Below are elastic constant C13 and Poisson's ratio for 9 crystals that contain antimony. All values come from PET-OMat-S calculations run in UPET.

```
crystal,C13 (GPa),Poisson's ratio
GaIn2Sb2As (I-4m2),32.2,0.2759
Al5Sb4P (R3m),27.3,0.2657
AlSb (wurtzite),21.6,0.2505
Al2GaSb2As (P3m1),24.9,0.2537
In8SbAs2P5 (R3m),28.6,0.2872
In5SbAs4 (I-4m2),35.6,0.2802
In5Sb2As2P (R3m),25.2,0.2889
AlSb2P3 (I-4m2),47.0,0.4041
InAuSb2 (R3m),36.0,0.4264
```

InAuSb2 has the highest Poisson's ratio in the table (0.4264), and AlSb has the lowest Poisson's ratio (0.2505). A higher elastic constant C13 tends to come with a higher Poisson's ratio. The trend does not always hold. GaIn2Sb2As has a higher elastic constant C13 than In5Sb2As2P (32.2 GPa against 25.2 GPa), yet its Poisson's ratio is lower: 0.2759 compared with 0.2889. The elastic constant C13 hardly separates In5SbAs4 (35.6 GPa) from InAuSb2 (36.0 GPa), while the Poisson's ratio does, with 0.2802 against 0.4264.